### Point defects in crystals that contain nickel and their calculated density of states near the Fermi level and change in volume per atom

For 9 point defects in crystals that contain nickel, the table reports density of states near the Fermi level and change in volume per atom as obtained from calculations with PBEsol. These calculations were carried out in VASP 6.6.1.

| crystal | crystal structure | defect | DOS within 0.4 eV of the Fermi level (states/eV per atom) | change in volume (%) |
|---|---|---|---|---|
| NiSi | P2_13 | 12.5% Al | 0.4 | 6.011 |
| Fe2CoNi | P4/mmm | 25% Au | 1.0 | 4.410 |
| Al3GaNi4 | P4/mmm | 16.7% In | 0.4 | 3.588 |
| Al4Ni3 | C2/m | 16.7% Pd | 0.3 | 2.849 |
| Ni4Si3Ge | Pmm2 | 8.33% As | 0.4 | 1.198 |
| NiS | R3m | 6.67% Cu | 0.5 | 0.847 |
| AlNiCu | P3m1 | 11.1% Ge | 0.6 | 0.190 |
| Al4Ni3Cu | R-3m | 6.25% Ga | 0.3 | 0.046 |
| CaNi2 | cubic Laves | Cd-doped, cell of 24 atoms | 0.8 | -1.598 |

No systematic trend links the density of states near the Fermi level to the change in volume per atom in this set. At 6.011 %, the change in volume per atom of NiSi with 12.5% Al is the largest in the set. At -1.598 %, that of Cd-doped CaNi2 is the smallest.